## Calculated maximum zone-centre phonon frequency without LO shift and lattice parameter a of crystals of space group P3_121

The table below lists the maximum zone-centre phonon frequency without LO shift and lattice parameter a of 6 crystals of space group P3_121, calculated with SevenNet-l3i5 in SevenNet 0.13.0.

```
crystal  max. phonon at Γ, no LO shift (cm⁻¹)   a (Å)
BeH2                                   1950.2  4.1542
BeF2                                    820.8  4.7858
BeBr2                                   558.1  6.2872
GaBiO4                                  673.3  5.3457
BeCl2                                   557.8  5.8722
GaSbO4                                  823.1  5.3029
```

In general, the lattice parameter a is smaller where the maximum zone-centre phonon frequency without LO shift is higher, with some exceptions. One departure from the trend concerns BeBr2 and BeCl2. With a maximum zone-centre phonon frequency without LO shift of 558.1 cm⁻¹, BeBr2 lies above BeCl2 at 557.8 cm⁻¹, but its lattice parameter a, 6.2872 Å, is larger than that of BeCl2, 5.8722 Å. The maximum zone-centre phonon frequency without LO shift ranges from 557.8 cm⁻¹ for BeCl2 to 1950.2 cm⁻¹ for BeH2.